Formation energy and maximum atomic spin moment of crystals of space group P-6m2

Here are calculated values for 11 crystals of space group P-6m2, covering formation energy and maximum atomic spin moment, obtained with PBEsol using Quantum ESPRESSO.

<table>
<tr><th>crystal</th><th>formation energy (eV/atom)</th><th>max. spin moment of an atom (μB)</th></tr>
<tr><td>FeCo7</td><td>0.022</td><td>2.398</td></tr>
<tr><td>CoCu6Pt</td><td>0.060</td><td>1.556</td></tr>
<tr><td>CoNiRu2</td><td>0.151</td><td>1.095</td></tr>
<tr><td>FeCo4Ni3</td><td>−0.008</td><td>2.533</td></tr>
<tr><td>VCo2Ir2Ge</td><td>−0.058</td><td>0.892</td></tr>
<tr><td>Ta3Mn3Sn2</td><td>0.114</td><td>1.824</td></tr>
<tr><td>Fe7Ni</td><td>0.027</td><td>1.171</td></tr>
<tr><td>CoCuPt2</td><td>−0.071</td><td>1.977</td></tr>
<tr><td>Mn2CoRuGe2</td><td>−0.147</td><td>2.538</td></tr>
<tr><td>FeCo5</td><td>0.034</td><td>2.257</td></tr>
<tr><td>Fe2Pd</td><td>0.160</td><td>2.839</td></tr>
</table>

Fe2Pd has the largest maximum atomic spin moment in the table at 2.839 μB, while VCo2Ir2Ge has the smallest at 0.892 μB. Sorting by formation energy tells little about the maximum atomic spin moment here, as the two do not appear to be related.